## Crystals that contain gallium: band gaps

This brief covers 16 crystals that contain gallium. The band gaps in the table come from my rSCAN calculations in VASP. All calculations start from structures relaxed with r2SCAN. The mean atomic mass needs no calculation. It is fixed by the formula.

| crystal | structure | mean atomic mass (u) | band gap (eV) |
|---|---|---|---|
| ScGaO3 | C2/m | 32.5 | 4.549 |
| AlGaO3 | Cm | 28.9 | 3.960 |
| ScGaO3 | P6_3/mmc | 32.5 | 3.453 |
| GaB2N3 | Imm2 | 22.2 | 3.425 |
| ScAl2GaO6 | Imm2 | 26.5 | 3.320 |
| GaAlN2 | P3m1 | 31.2 | 3.255 |
| Ba3Ga2O6 | I4/mmm | 58.9 | 1.342 |
| Ga3As2N | Cmc2_1 | 62.2 | 1.100 |
| GaIn3Te2S2 | F222 | 91.7 | 0.191 |
| Ga2SbAs | P3m1 | 84.0 | 0.000 |
| GaIn4Sb4As | Cm | 109.1 | 0.000 |
| GaAu | Cmmm | 133.3 | 0.000 |
| AlGaIn6P8 | Amm2 | 64.6 | 0.000 |
| LaAl2GaSb4 | Cm | 93.7 | 0.000 |
| LaGa3Rh | I4mm | 90.2 | 0.000 |
| AlGaIn2Se4 | I-42m | 80.3 | 0.000 |

Mean band gap: 3.774 eV for the 3 crystals that contain scandium, 1.021 eV for all others. Where the band gap is larger, the mean atomic mass is usually lower. Compare GaIn3Te2S2 with AlGaIn6P8: GaIn3Te2S2 has the larger band gap (0.191 eV versus 0.000 eV), but a mean atomic mass (91.7 u) that is higher than that of AlGaIn6P8 (64.6 u).